Here are volume per atom, band gap and formation energy for 13 crystals that contain aluminium. The calculations used r2SCAN and were carried out in VASP 6.6.1. The column of mean atomic mass comes from the chemical formula alone.

| crystal | structure | volume per atom (Å³) | band gap (eV) | formation energy (eV/atom) | mean atomic mass (u) |
|---|---|---|---|---|---|
| Lu3Al4InO12 | R3 | 10.1 | 3.90 | -3.342 | 47.0 |
| ScAl2BiO6 | P4/mmm | 10.0 | 2.68 | -2.717 | 40.4 |
| Al2CdSO3 | R-3m | 12.3 | 2.20 | -2.155 | 35.2 |
| AlCuSeS | P-4 | 19.9 | 1.94 | -0.865 | 50.4 |
| Al4Ga2AsP5 | Cm | 20.8 | 1.78 | -0.653 | 39.8 |
| Al2InN3 | P3m1 | 12.1 | 1.59 | -1.036 | 35.1 |
| Al3B2P5 | R3m | 16.9 | 1.22 | -0.356 | 25.7 |
| HfAlCo2 | P4/mmm | 13.6 | 0.00 | -0.500 | 80.8 |
| Al6CuPt3Rh2 | Cmmm | 13.8 | 0.00 | -0.949 | 84.7 |
| AlIn3As3N | P3m1 | 23.6 | 0.00 | -0.220 | 76.3 |
| Al8Cu3Ir | C222 | 14.8 | 0.00 | -0.304 | 49.9 |
| AlP | WC type | 16.6 | 0.00 | -0.133 | 29.0 |
| AlAg | CsCl type | 16.3 | 0.00 | 0.083 | 67.4 |

The 3 crystals that contain oxygen have a mean band gap of 2.93 eV. The others have a mean of 0.65 eV. A larger band gap tends to go with a lower formation energy. Compare Al3B2P5 with Al6CuPt3Rh2. The band gap of Al3B2P5, 1.22 eV, is larger than the 0.00 eV of Al6CuPt3Rh2. The formation energy of Al3B2P5, -0.356 eV/atom, is higher than the -0.949 eV/atom of Al6CuPt3Rh2. This goes against the tendency.